The table below lists the density and mean nearest-neighbour distance of 8 crystals of space group P-6m2, as calculated with LDA in VASP. The mean atomic mass given in the table was not a result of the calculations but followed from the chemical formula.

| crystal | density (g/cm³) | mean nearest-neighbour distance (Å) | mean atomic mass (u) |
|---|---|---|---|
| Cd3BiAs2P | 5.961 | 2.59 | 103.9 |
| Ba2AgAuSb2 | 7.782 | 3.00 | 137.2 |
| SrMg4Ti | 2.545 | 2.90 | 38.8 |
| Ba2AgAuAs2 | 7.816 | 2.87 | 121.6 |
| Cd3BiAs2N | 6.674 | 2.43 | 101.4 |
| KMg7 | 1.743 | 3.19 | 26.2 |
| Ba2AgAuBi2 | 9.000 | 3.06 | 166.2 |
| ZrSeS | 5.052 | 2.62 | 67.4 |

Of the crystals in the table, Ba2AgAuBi2 had the highest density, at 9.000 g/cm³, and KMg7 the lowest, at 1.743 g/cm³. A higher density was usually found in the crystals whose mean atomic mass was higher. Compared with Cd3BiAs2N, Cd3BiAs2P had a higher mean atomic mass, 103.9 u against 101.4 u, and yet a lower density, 5.961 g/cm³ against 6.674 g/cm³, contrary to the tendency. Since density is the mean atomic mass divided by the volume per atom, the larger volume per atom of Cd3BiAs2P (28.9 Å³, compared with 25.2 Å³ for Cd3BiAs2N) accounted for its lower density, although its atoms were heavier. For the 3 crystals in the table that contain gold, the density averaged 8.199 g/cm³. The remaining crystals averaged 4.395 g/cm³.